# Substitution energy, change in volume per atom and gap between filled and empty levels across nitrogen-doped crystals that contain oxygen

Below, 11 nitrogen-doped crystals that contain oxygen are compared by their substitution energy, change in volume per atom and gap between filled and empty levels. Every entry is a calculated result, obtained with PBEsol in VASP.

<table>
<tr><th>crystal</th><th>crystal structure</th><th>defect</th><th>substitution energy (eV)</th><th>change in volume (%)</th><th>gap between filled and empty levels (eV)</th></tr>
<tr><td>VPbO3</td><td>P4mm</td><td>N-doped, cell of 30 atoms</td><td>2.481</td><td>-1.51</td><td>0.10</td></tr>
<tr><td>Ag2O</td><td>Pn-3m</td><td>N-doped, cell of 24 atoms</td><td>2.677</td><td>-0.94</td><td>0.00</td></tr>
<tr><td>BiSbO4</td><td>Cmmm</td><td>N-doped, cell of 24 atoms</td><td>4.195</td><td>-0.52</td><td>0.00</td></tr>
<tr><td>Zn3CdO4</td><td>P3m1</td><td>N-doped, cell of 32 atoms</td><td>4.356</td><td>-0.22</td><td>0.00</td></tr>
<tr><td>MgZnO2</td><td>R-3m</td><td>N-doped, +2.4% biaxial strain in the (0001) plane, cell of 28 atoms</td><td>5.009</td><td>-0.22</td><td>0.00</td></tr>
<tr><td>SiO2</td><td>P1</td><td>N-doped, cell of 24 atoms</td><td>5.259</td><td>0.32</td><td>1.03</td></tr>
<tr><td>Mg4ZnO5</td><td>R-3m</td><td>N-doped, cell of 40 atoms</td><td>5.031</td><td>0.33</td><td>0.00</td></tr>
<tr><td>GaInO3</td><td>R32</td><td>N-doped, cell of 40 atoms</td><td>4.665</td><td>0.41</td><td>0.51</td></tr>
<tr><td>SnO2</td><td>P4_2/mnm</td><td>N-doped, −0.8% biaxial strain in the (001) plane, cell of 24 atoms</td><td>4.592</td><td>0.50</td><td>0.81</td></tr>
<tr><td>Al4CO4</td><td>Cmc2_1</td><td>N-doped, cell of 36 atoms</td><td>5.030</td><td>0.54</td><td>0.66</td></tr>
<tr><td>Ta2O5</td><td>Pbam</td><td>N-doped, cell of 28 atoms</td><td>4.889</td><td>0.74</td><td>1.04</td></tr>
</table>

The table shows a tendency for the gap between filled and empty levels to grow as the change in volume per atom grows. The tendency does not hold for N-doped Zn3CdO4 and N-doped VPbO3: N-doped Zn3CdO4 has the larger change in volume per atom, -0.22 % against -1.51 %, but a smaller gap between filled and empty levels, 0.00 eV against 0.10 eV. The tendency is broken once more by N-doped GaInO3 in comparison with N-doped SiO2. Of the two, N-doped GaInO3 shows the larger change in volume per atom, 0.41 % as opposed to 0.32 %. Its gap between filled and empty levels of 0.51 eV is smaller than that of N-doped SiO2, which is 1.03 eV. Among the 3 entries that contain zinc, the mean gap between filled and empty levels is 0.00 eV. Among the other entries, it is 0.52 eV. The defect energies are for neutral defects. They refer to atoms exchanged with the pure elements.